We calculated the volume per atom and minimum direct gap of 10 crystals that contain magnesium with LDA in VASP 6.6.1, and the results are listed below. The mean atomic mass is included for reference and follows from the formula alone.

| crystal | volume per atom (Å³) | mean atomic mass (u) | minimum direct gap (eV) |
|---|---|---|---|
| MgHgSe2 (P3m1) | 26.8 | 96 | 0.234 |
| MgSnBi2O6 (R3) | 12.8 | 66 | 3.210 |
| Mg2AsI (P3m1) | 30.1 | 63 | 0.725 |
| MgZnSe2 (P-4m2) | 23.5 | 62 | 1.768 |
| Mg6ZnCdSe8 (Cmmm) | 19.7 | 60 | 0.192 |
| Mg6Te3SeS2 (Cm) | 27.3 | 56 | 2.047 |
| Mg2PtO4 (Imma) | 10.8 | 44 | 1.109 |
| MgS (P6_3mc) | 21.9 | 28 | 3.364 |
| MgSiO3 (Cmcm) | 8.0 | 20 | 5.328 |
| MgH2 (rutile) | 9.7 | 9 | 4.377 |

Looking down the minimum direct gap column, the largest value belongs to MgSiO3 (5.328 eV) and the smallest to Mg6ZnCdSe8 (0.192 eV). The mean atomic mass and the minimum direct gap mostly pull in opposite directions here: a higher mean atomic mass usually comes with a smaller minimum direct gap. Not all crystals follow this pattern. The mean atomic mass is higher for MgSnBi2O6 (66 u) than for Mg6ZnCdSe8 (60 u), whereas the minimum direct gap of MgSnBi2O6 (3.210 eV) is larger than that of Mg6ZnCdSe8 (0.192 eV). On average, the minimum direct gap is 1.060 eV for the 4 crystals that contain selenium and 3.019 eV for the rest.